The following 15 point defects in crystals that contain zinc are listed with their change in volume per atom and distance to the site's neighbours, as calculated in UPET with PET-MAD-S 1.6.

```
crystal      crystal structure                                                               defect  change in volume (%)  mean distance to neighbours (Å)
TaZnB4                    Pmmm                                                              6.25% C                 -0.01                             1.64
MgZnO2                    Amm2                    25% Al, −0.5% biaxial strain in the (10-10) plane                 -0.08                             1.89
ZnAl4CdO8                F-43m                                                               25% Ge                  5.32                             2.08
ZnS                     P6_3mc                                                             6.25% Ga                  0.65                             2.32
ZnGeP2                   P-4m2                                           Si-doped, cell of 32 atoms                  0.41                             2.37
Zn4CdSe5                   R3m                                                             6.67% As                  0.09                             2.38
ZnCu2GeSe4               I-42m                                           Ga-doped, cell of 32 atoms                  0.53                             2.46
ZnCd2Te3                  Imm2                                                             6.67% As                 -1.66                             2.50
Zn6SeS5                   P3m1                                                               20% Cl                  4.09                             2.50
ZnCu2SiTe4               I-42m                                           Sb-doped, cell of 32 atoms                 -0.18                             2.55
Zn2TeSe                    R3m                                           Bi-doped, cell of 28 atoms                  2.31                             2.64
ZnCu                      R-3m  Hf-doped, +1.5% biaxial strain in the (111) plane, cell of 32 atoms                  1.24                             2.66
Mg2Zn4Te3S3                 Cm                                           Au-doped, cell of 36 atoms                 -0.19                             2.69
Mg5Zn                     P2/m                                           Li-doped, cell of 24 atoms                  0.78                             3.07
Sr2ZnBi2                  Ibam                                                               25% La                 -2.11                             3.36
```

No clear connection between distance to the site's neighbours and change in volume per atom is apparent here.